This table covers 9 oxygen vacancies. For each crystal it gives the maximum shift of a host atom and outward shift of the neighbours. The values come from calculations with PET-OMat-S in UPET.

| crystal | crystal structure | defect | max. shift of a host atom (Å) | mean outward shift of neighbours (Å) |
|---|---|---|---|---|
| Mg5ZnO6 | C2/m | O vacancy (next to 6 Mg), cell of 23 atoms | 0.02 | 0.01 |
| Ba2LuNbO6 | Fm-3m | O vacancy, cell of 29 atoms | 0.16 | 0.05 |
| IrWO5 | Amm2 | O vacancy (next to 2 Ir and 1 W), cell of 27 atoms | 0.22 | -0.15 |
| CO2 | P4_12_12 | O vacancy, cell of 23 atoms | 0.23 | -0.13 |
| BiFeO3 | R3c | O vacancy, cell of 29 atoms | 0.23 | 0.11 |
| ZrHf3O8 | P-42m | O vacancy (10-fold site), cell of 23 atoms | 0.26 | -0.05 |
| MgZn3O4 | P3m1 | O vacancy (site 7 of 8), cell of 47 atoms | 0.27 | -0.19 |
| TaNbO5 | P2/m | O vacancy (site 1 of 6), cell of 27 atoms | 0.38 | 0.09 |
| ScAlGa2O6 | R3 | O vacancy (site 1 of 2), cell of 39 atoms | 0.60 | -0.06 |

In this table the outward shift of the neighbours and the maximum shift of a host atom show no clear relation.